Each of the 7 crystals of space group R-3 below appears with its shear modulus and maximum zone-centre phonon frequency without LO shift. The values come from calculations with PBE in GPAW.

\begin{tabular}{lrr}
\hline
crystal & shear modulus (GPa) & max. phonon at Γ, no LO shift (cm⁻¹) \\
\hline
CdSnS3 & 11 & 319.2 \\
MgTiSe3 & 26 & 289.2 \\
AlInS3 & 33 & 361.5 \\
La2TiPbO6 & 41 & 619.5 \\
BePdF6 & 43 & 571.4 \\
Si & 62 & 469.0 \\
ScAlO3 & 97 & 678.0 \\
\hline
\end{tabular}

At the top of the range in shear modulus stands ScAlO3 with 97 GPa. At the bottom stands CdSnS3 with 11 GPa. On the whole, the maximum zone-centre phonon frequency without LO shift grows with the shear modulus: where the shear modulus is higher, the maximum zone-centre phonon frequency without LO shift is mostly higher too. Compare Si with La2TiPbO6: the shear modulus of Si, 62 GPa, exceeds that of La2TiPbO6, 41 GPa, yet the maximum zone-centre phonon frequency without LO shift of Si, 469.0 cm⁻¹, is lower than the 619.5 cm⁻¹ of La2TiPbO6.